The electron affinity, minimum direct gap and ionisation energy of films that contain selenium from calculation

The electron affinity, minimum direct gap and ionisation energy reported here for 9 films that contain selenium are calculated values. I obtained them with LAK, as implemented in VASP, and list them in the table. The crystal structures were relaxed beforehand with PBEsol.

```json
[
  {"crystal": "YHSe(11-20)", "crystal structure": "P-6m2", "film": "9.5 Å", "electron affinity (eV)": 2.97, "minimum direct gap (eV)": 2.13, "ionisation energy (eV)": 5.09},
  {"crystal": "PdSeS(010)", "crystal structure": "P2_1/c", "film": "5.8 Å", "electron affinity (eV)": 4.62, "minimum direct gap (eV)": 0.93, "ionisation energy (eV)": 5.35},
  {"crystal": "CdHgTeSe(11-20)", "crystal structure": "–", "film": "9 Å, Se at the surface", "electron affinity (eV)": 4.47, "minimum direct gap (eV)": 1.06, "ionisation energy (eV)": 5.53},
  {"crystal": "InSe(001)", "crystal structure": "Pnnm", "film": "10.3 Å", "electron affinity (eV)": 4.49, "minimum direct gap (eV)": 1.14, "ionisation energy (eV)": 5.54},
  {"crystal": "ZnHg4Se5(11-20)", "crystal structure": "R3m", "film": "8.5 Å", "electron affinity (eV)": 4.48, "minimum direct gap (eV)": 1.11, "ionisation energy (eV)": 5.59},
  {"crystal": "ZnCdTeSe(11-20)", "crystal structure": "P3m1", "film": "6.4 Å", "electron affinity (eV)": 3.44, "minimum direct gap (eV)": 2.30, "ionisation energy (eV)": 5.74},
  {"crystal": "ScTlSe2(11-20)", "crystal structure": "R-3m", "film": "3.9 Å", "electron affinity (eV)": 3.39, "minimum direct gap (eV)": 2.43, "ionisation energy (eV)": 5.82},
  {"crystal": "Hf2SeO3(100)", "crystal structure": "–", "film": "10 Å, Se at the surface", "electron affinity (eV)": 4.65, "minimum direct gap (eV)": 1.30, "ionisation energy (eV)": 5.95},
  {"crystal": "ZnCdSeS(11-20)", "crystal structure": "P3m1", "film": "8.1 Å", "electron affinity (eV)": 3.66, "minimum direct gap (eV)": 2.68, "ionisation energy (eV)": 6.35}
]
```

As a rule, though not without exception, a crystal with a larger minimum direct gap also has a higher ionisation energy here. This does not hold for YHSe(11-20) and ZnHg4Se5(11-20). Although YHSe(11-20) has the larger minimum direct gap (2.13 eV against 1.11 eV), its ionisation energy (5.09 eV) is lower than that of ZnHg4Se5(11-20) (5.59 eV). Averaged over the 3 crystals that contain zinc, the ionisation energy is 5.89 eV. For the other crystals the mean is 5.55 eV.